For each of 10 films with (010) faces that contain oxygen, the table records the surface energy and band gap as calculated with PBEsol in Quantum ESPRESSO.

```
crystal         crystal structure    film  surface energy (J/m²)  band gap (eV)
TiO2(010)                    Pnma   7.5 Å                   0.44            3.3
HfTiO4(010)                    Pc  10.5 Å                   0.78            3.2
Sr2CuO3(010)                 Immm   5.9 Å                   1.16            0.0
HfWO4(010)                   Pmmm  17.1 Å                   1.18            0.0
Li2ZnGeO4(010)               C2/m   7.3 Å                   1.27            2.3
NaLiTi2O4(010)               C2/m   5.8 Å                   1.46            0.0
TiSiN2O(010)                   Cc   5.8 Å                   1.59            2.0
NaLiAl2O4(010)               C2/m   4.3 Å                   1.94            2.4
Mg3ZnO4(010)                 C2/m   4.5 Å                   2.21            0.7
ZrO2(010)                  P2_1/c   7.8 Å                   2.46            2.1
```

The surface energy is highest for ZrO2(010) and lowest for TiO2(010), the two values being 2.46 J/m² and 0.44 J/m². Within this set, knowing the band gap of a crystal says little about its surface energy. Splitting the table gives a mean surface energy of 1.07 J/m² for the 4 crystals that contain titanium and of 1.70 J/m² for all others.